### Table of band gaps for crystals that contain gallium

The table below lists the band gaps I have calculated so far for 9 crystals that contain gallium, using AM05 in SIESTA. I did not relax the structures in this step. They come from an earlier relaxation with PBEsol. The mean atomic mass in the table is not a calculated result. It follows directly from the formula of each crystal.

| crystal | mean atomic mass (u) | band gap (eV) |
|---|---|---|
| Na2GaH4ClO4 (P4/nmm) | 18.27 | 4.279 |
| GaAl3N4 (P3m1) | 25.84 | 3.416 |
| AlGa2N3 (Cm) | 34.74 | 2.676 |
| Al2GaAs2P (Cm) | 50.75 | 1.438 |
| Al5Ga3In2N10 (Pm) | 35.69 | 1.239 |
| GaAlAs2 (P-4m2) | 61.64 | 1.155 |
| GaAlAs2 (F-43m) | 61.64 | 0.913 |
| Y2ScGaN4 (R-3m) | 43.56 | 0.468 |
| GaIn2Sb3 (P3m1) | 110.77 | 0.000 |

The band gap ranges from 0.000 eV for GaIn2Sb3 to 4.279 eV for Na2GaH4ClO4. Broadly, a crystal with a larger band gap has a lower mean atomic mass in these results. The trend fails for GaAlAs2 (P-4m2) and Y2ScGaN4. GaAlAs2 (P-4m2) leads in band gap, 1.155 eV to 0.468 eV, and yet its mean atomic mass of 61.64 u is higher than the 43.56 u of Y2ScGaN4.